Calculations with PBE in the unnamed code gave the work function and maximum atomic spin moment of the 9 films with (100) faces in this table.

| crystal | crystal structure | film | work function (eV) | max. spin moment of an atom (μB) |
|---|---|---|---|---|
| CoCu2O3(100) | Pmmn | 5.7 Å | 5.9 | 1.90 |
| NiPt(100) | C2/m | 17.4 Å | 5.4 | 0.86 |
| Ni2PtRu(100) | – | 9 Å, Ru at the surface | 5.2 | 0.85 |
| TiVO4(100) | I-4m2 | 5.7 Å | 4.7 | 0.67 |
| CaMn5S6(100) | C2/m | 16.6 Å | 4.5 | 4.19 |
| Fe2Co3Ru(100) | – | 8 Å, Ru at the surface | 4.3 | 2.66 |
| Co2Cu(100) | I4/mmm | 3.8 Å | 4.3 | 1.91 |
| Mn3Fe3Ge8Sn4(100) | – | 9 Å, Sn at the surface | 4.2 | 2.67 |
| TaMn(100) | Cmmm | 8.0 Å | 3.6 | 3.43 |

As a tendency, the maximum atomic spin moment is smaller where the work function is larger. The tendency does not hold for CoCu2O3(100) against TiVO4(100). With a work function of 5.9 eV against 4.7 eV, CoCu2O3(100) still has a maximum atomic spin moment of 1.90 μB, which is larger than the 0.67 μB of TiVO4(100). The mean work function is 4.1 eV among the 3 crystals that contain manganese and 5.0 eV among the rest.